Computed maximum atomic spin moment and volume per atom of crystals that contain iron

Calculated values of the maximum atomic spin moment and volume per atom are reported for 12 crystals that contain iron. All calculations were performed with VASP at the PBE+U level.

\begin{tabular}{lrrr}
\hline
crystal & structure & max. spin moment of an atom (μB) & volume per atom (Å³) \\
\hline
YFe3Ni4O12 & Im-3 & 3.67 & 10.1 \\
BaY2FeO5 & P4/mbm & 3.68 & 14.1 \\
Fe3ReO6 & P2\_1/c & 3.72 & 11.2 \\
Cr2FeSbO6 & R3 & 3.74 & 11.4 \\
Cs2Fe3CoF10 & P-1 & 3.78 & 17.2 \\
SrVFeO4 & Cm & 4.13 & 15.1 \\
MnFeNiO4 & Imma & 4.18 & 10.8 \\
Na5FeO4 & Pmmn & 4.18 & 14.8 \\
Fe3Cu2SbO8 & R-3m & 4.23 & 11.7 \\
CaFe2O4 & Pnma & 4.26 & 10.9 \\
CrFe4NiO8 & Imm2 & 4.27 & 11.2 \\
V7FeO12F4 & Amm2 & 4.33 & 11.1 \\
\hline
\end{tabular}

A clear connection between maximum atomic spin moment and volume per atom cannot be established from these data. A close match in maximum atomic spin moment between YFe3Ni4O12 (3.67 μB) and BaY2FeO5 (3.68 μB) is not reflected in the volume per atom, which amounts to 10.1 Å³ and 14.1 Å³, respectively.